Scope: 16 point defects in crystals that contain oxygen. Quantities: maximum atomic spin moment and maximum gap near the Fermi level. Method: PBE0, run in the unnamed plane-wave code. The crystal structures were relaxed beforehand with a different method, PBE.

\begin{tabular}{lrrrr}
\hline
crystal & crystal structure & defect & max. spin moment of an atom (μB) & max. gap near the Fermi level (eV) \\
\hline
HfZnFe2O6 & R3 & N-doped, cell of 40 atoms & 3.966 & 2.573 \\
Ba2TiSnO6 & Fm-3m & Fe-doped, cell of 40 atoms & 3.691 & 3.023 \\
MnO2 & P4\_2nm & H-doped, cell of 36 atoms & 3.104 & 1.976 \\
Li2MgMn3O8 & R-3m & Mg-on-Mn antisite, cell of 56 atoms & 2.686 & 2.656 \\
Ni3SO6 & R3 & N-doped, cell of 40 atoms & 1.709 & 2.290 \\
MgZnW2O8 & P2 & W vacancy (site 2 of 2), cell of 23 atoms & 1.246 & 1.684 \\
Mg3Zn2O5 & R-3m & N-doped, cell of 40 atoms & 0.566 & 2.766 \\
ZrTiPb2O6 & Pmm2 & Zr-on-Pb antisite, cell of 30 atoms & 0.553 & 2.958 \\
TiO2 & Pnnm & Ti vacancy, +1.5\% biaxial strain in the (100) plane, cell of 47 atoms & 0.537 & 2.130 \\
ZrHfTi2O8 & Pmm2 & P-doped, cell of 24 atoms & 0.469 & 2.700 \\
Zr3HfO8 & Pmm2 & Ta-doped, cell of 24 atoms & 0.380 & 4.144 \\
ZnO & zinc blende & Zn vacancy, cell of 31 atoms & 0.341 & 2.039 \\
SiO2 & P3\_121 & 4.17\% Al & 0.210 & 6.688 \\
TiSe2O6 & P2\_1/c & Sb-doped, cell of 36 atoms & 0.163 & 2.144 \\
CsInWMoO8 & P3m1 & Cs interstitial, cell of 37 atoms & 0.154 & 4.568 \\
RbNaH2O2 & Pm & 25\% F, +1\% biaxial strain in the (001) plane & 0.049 & 2.155 \\
\hline
\end{tabular}

The maximum gap near the Fermi level is largest for SiO2 with 4.17% Al, at 6.688 eV, and smallest for the W vacancy in MgZnW2O8, at 1.684 eV. In this table, the maximum atomic spin moment and the maximum gap near the Fermi level show no clear relation.